The following mean nearest-neighbour distance and density of 12 crystals of space group P-3m1 come from calculations I ran in VASP with HSE06. Unlike the other columns, the mean atomic mass is fixed by the formula.

| crystal | mean atomic mass (u) | mean nearest-neighbour distance (Å) | density (g/cm³) |
|---|---|---|---|
| SiC | 20 | 1.817 | 3.1 |
| LaScAl2O6 | 33 | 1.929 | 4.7 |
| Li2TiN2 | 18 | 1.986 | 3.4 |
| AlGaAg2O4 | 47 | 1.996 | 6.8 |
| Mg4ZnCdO6 | 31 | 2.131 | 5.1 |
| SiGe | 50 | 2.384 | 3.9 |
| Al3Pt2 | 94 | 2.514 | 9.8 |
| SiSn | 73 | 2.533 | 4.5 |
| SrMg2As2 | 57 | 2.778 | 3.8 |
| Sn2PbS3 | 90 | 2.920 | 5.9 |
| Sn2PbSe3 | 114 | 3.022 | 6.8 |
| Sn2PbTe3 | 138 | 3.192 | 7.0 |

Al3Pt2 has the highest density in the table, at 9.8 g/cm³, and SiC the lowest, at 3.1 g/cm³. As a rule, a higher mean atomic mass goes with a higher density in this table, with some exceptions. SrMg2As2 goes against this. Its mean atomic mass is higher than that of Mg4ZnCdO6 (57 u against 31 u), yet its density is lower (3.8 g/cm³ against 5.1 g/cm³). Despite its heavier atoms, SrMg2As2 is less dense than Mg4ZnCdO6, because its atoms take up more room (24.965 Å³ against 9.994 Å³ per atom). With density equal to mean atomic mass over volume per atom, the volume difference decides the comparison.